This table collects 12 crystals of space group Cm. Their bulk modulus and minimum optical phonon frequency were calculated with SevenNet at the SevenNet-l3i5 level.

```
crystal         bulk modulus (GPa)  min. optical phonon at Γ (cm⁻¹)
Y3Sc2InN6                    164.1                            100.8
Al2GaInO6                    154.0                            101.8
Al3In2CuO8                   146.5                             55.5
In5BN6                       135.7                             84.3
ScInO3                       132.5                             60.4
Al5CuPt                      113.0                             67.3
Ga2Pt3Sn2                    105.0                             49.7
MgCuO2                       102.6                             68.4
In8SbN7                      102.0                             29.9
Ge13Sn                        57.2                             52.3
Al3GaIn2Sb3As3                50.6                             50.5
SnSiO3                        41.8                             51.0
```

The highest bulk modulus in this set belongs to Y3Sc2InN6 (164.1 GPa). The lowest belongs to SnSiO3 (41.8 GPa). There is a general trend in the table for the bulk modulus to be higher where the minimum optical phonon frequency is higher. An example that goes the other way: the minimum optical phonon frequency of MgCuO2 (68.4 cm⁻¹) is higher than that of Al3In2CuO8 (55.5 cm⁻¹), and still MgCuO2 has a lower bulk modulus, 102.6 GPa compared with 146.5 GPa. The calculations do not tell us which of these crystals can be made, and a few of them have only been studied on paper.